The following table collects calculated values of the maximum zone-centre phonon frequency without LO shift, elastic constant C44 and elastic constant C33 for 17 crystals of space group P3m1. Each value was obtained with PBE, as implemented in CP2K 2026.2.

```
crystal    max. phonon at Γ, no LO shift (cm⁻¹)  C44 (GPa)  C33 (GPa)
In2AsP                                   288.33      22.58      106.5
GaInN2                                   622.89      58.67      277.7
Al2GaP2N                                 646.21      48.93      223.3
GaIn2Sb2N                                473.12      19.91       95.0
Ga2AsP                                   336.50      35.78      148.4
ScGaAsN                                  518.11      25.24      140.9
MnZnSO                                   430.19      19.30      136.2
AlB2SbP2                                 691.48      67.47      247.2
Hg2SeS                                   226.16      11.92       77.8
GaIn2Sb3                                 209.02      19.21       77.3
WSiC2                                    766.54      78.98      482.4
ZnCdO2                                   507.51      19.97      179.3
AlIn2AsP2                                366.01      29.21      122.8
Cd2SeS                                   247.60      13.44       79.7
GaB2PN2                                  968.50     133.13      503.7
HgSiPN                                   912.27      31.13      220.9
InBP2                                    696.39      40.12      245.2
```

The table shows a tendency for the elastic constant C33 to grow as the maximum zone-centre phonon frequency without LO shift grows. The tendency does not hold for HgSiPN and GaInN2: HgSiPN has the higher maximum zone-centre phonon frequency without LO shift, 912.27 cm⁻¹ against 622.89 cm⁻¹, but a lower elastic constant C33, 220.9 GPa against 277.7 GPa.